Crystals that contain beryllium: volume per atom and density

The table lists the volume per atom and density of 15 crystals that contain beryllium, calculated with PBE in VASP 6.6.1. Mean atomic masses were taken from the formulas and did not come from the calculations.

```
crystal    structure  mean atomic mass (u)  volume per atom (Å³)  density (g/cm³)
Zn2BeTe3        P4mm                 87.10                  28.9              5.0
Be3SbN         Pm-3m                 32.56                  10.9              5.0
BeAs            R-3m                 41.97                  14.2              4.9
Zn2Be3Se5         Cm                 55.27                  19.8              4.6
MgBe2I6           P1                 89.30                  41.0              3.6
BeCu2SiS4      I-42m                 36.55                  16.9              3.6
BeSi2Br       P6/mmm                 36.27                  17.6              3.4
Be7Br          Fm-3m                 17.87                  10.7              2.8
BeC             Cmcm                 10.51                   6.6              2.6
Be3TeO2       P6/mmm                 31.11                  20.1              2.6
Mg2BeS3       Cmc2_1                 25.63                  19.8              2.1
KBe7            Pmmm                 12.77                  11.2              1.9
Be6S          P6/mmm                 12.30                  12.4              1.7
Be2H3O         P-3m1                  6.17                  10.2              1.0
Be3H2           P321                  5.81                  10.0              1.0
```

At 41.0 Å³, MgBe2I6 showed the largest volume per atom of the table. BeC showed the smallest volume per atom, at 6.6 Å³. As a tendency, the mean atomic mass was higher for crystals with a larger volume per atom. Against this tendency, the mean atomic mass of Be3TeO2 (31.11 u) was lower than that of BeAs (41.97 u), even though its volume per atom was larger (20.1 Å³ against 14.2 Å³). PBE usually gives volumes slightly larger than measured, and so densities slightly too low.